## Effective electron mass and density of crystals that contain tellurium

Each of the 11 crystals that contain tellurium below appears with its effective electron mass and density. The values come from calculations with MS2 in VASP.

```
crystal,electron mass (mₑ),density (g/cm³)
K3NaTe2O6 (P-3),1.2,3.68
MgMnTeSe (Pmm2),0.5,4.17
SrTe (rock salt),0.4,4.76
MgCdTeSe (Pmm2),0.2,4.66
Mg3CdTe2Se2 (Pmmm),0.2,5.23
Cd4TeSeS2 (Cm),0.1,5.28
ZnTe (R3m),0.1,5.73
MgHgTeSe (Pmm2),0.1,5.84
Cd4Te2SeS (P3m1),0.1,5.52
ZnCdTe2 (P-4m2),0.1,5.76
Cd5Te2Se2S (Imm2),0.1,5.54
```

As a rule, the crystals with the higher density show the smaller effective electron mass. Compare SrTe with MgCdTeSe: the density of SrTe, 4.76 g/cm³, exceeds that of MgCdTeSe, 4.66 g/cm³, yet the effective electron mass of SrTe, 0.4 mₑ, is larger than the 0.2 mₑ of MgCdTeSe. Calculations like these do not establish that every crystal here can be made. Several exist only on paper.